# Results for crystals of space group P3m1 that contain nitrogen: maximum zone-centre phonon frequency without LO shift, formation energy and lattice parameter a

The maximum zone-centre phonon frequency without LO shift, formation energy and lattice parameter a in this table rest on calculations with PBEsol in VASP and cover 7 crystals of space group P3m1 that contain nitrogen.

| crystal | max. phonon at Γ, no LO shift (cm⁻¹) | formation energy (eV/atom) | a (Å) |
|---|---|---|---|
| Y3GaN4 | 586 | -1.29 | 3.7675 |
| InTlN2 | 550 | 0.39 | 3.6026 |
| LuCuNCl | 637 | -1.12 | 3.5593 |
| MgZnNF | 646 | -1.07 | 3.4652 |
| Ga3AsN4 | 612 | -0.17 | 3.2037 |
| NbVN2 | 657 | -0.95 | 3.0707 |
| ScB3N4 | 1133 | -0.90 | 2.7169 |

At 1133 cm⁻¹, the maximum zone-centre phonon frequency without LO shift of ScB3N4 is the highest in the table. The lowest maximum zone-centre phonon frequency without LO shift belongs to InTlN2, with 550 cm⁻¹. The table shows a tendency for the lattice parameter a to be smaller when the maximum zone-centre phonon frequency without LO shift is higher. One exception involves Y3GaN4 and InTlN2. The maximum zone-centre phonon frequency without LO shift of Y3GaN4 (586 cm⁻¹) exceeds that of InTlN2 (550 cm⁻¹), while its lattice parameter a (3.7675 Å) is larger than that of InTlN2 (3.6026 Å).